The table below lists the band gap and formation energy of 19 crystals of space group I-42d, all calculated with PBEsol in VASP.

| crystal | band gap (eV) | formation energy (eV/atom) |
|---|---|---|
| CdSiP2 | 1.246 | −0.203 |
| Zn2GeO4 | 1.897 | −1.621 |
| LiPN2 | 3.637 | −0.965 |
| GeSnAs2 | 0.000 | 0.139 |
| CsInS2 | 1.914 | −0.941 |
| Zr2SiN4 | 1.283 | −1.457 |
| MgGeBi2 | 0.000 | 0.108 |
| CdSiSb2 | 0.203 | 0.091 |
| Ga2SnTe | 0.000 | −0.112 |
| Ge3Sn | 0.000 | 0.137 |
| Y2AsPO8 | 4.440 | −2.595 |
| ZnSnAs2 | 0.000 | −0.149 |
| MgSnP2 | 1.267 | −0.293 |
| ZnBeSe2 | 2.507 | −0.725 |
| SnS2 | 1.753 | −0.318 |
| MgHfAs2 | 1.116 | −0.426 |
| SrSiAs2 | 0.607 | −0.609 |
| Si2GeC | 0.387 | 0.102 |
| TlCuS2 | 0.000 | −0.253 |

- The formation energy ranges from −2.595 eV/atom for Y2AsPO8 up to 0.139 eV/atom for GeSnAs2.
- Going up in band gap, the formation energy mostly goes down: a larger band gap tends to come with a lower formation energy.
- Si2GeC doesn't fit that tendency. Its band gap is larger than that of TlCuS2 (0.387 eV against 0.000 eV), yet its formation energy is higher (0.102 eV/atom against −0.253 eV/atom).
- MgSnP2 and SrSiAs2 are another exception: MgSnP2 has the larger band gap (1.267 eV against 0.607 eV), but its formation energy is higher (−0.293 eV/atom against −0.609 eV/atom).
- Compare Zr2SiN4 (band gap 1.283 eV, formation energy −1.457 eV/atom) with MgSnP2 (band gap 1.267 eV, formation energy −0.293 eV/atom): close in the first, clearly apart in the second.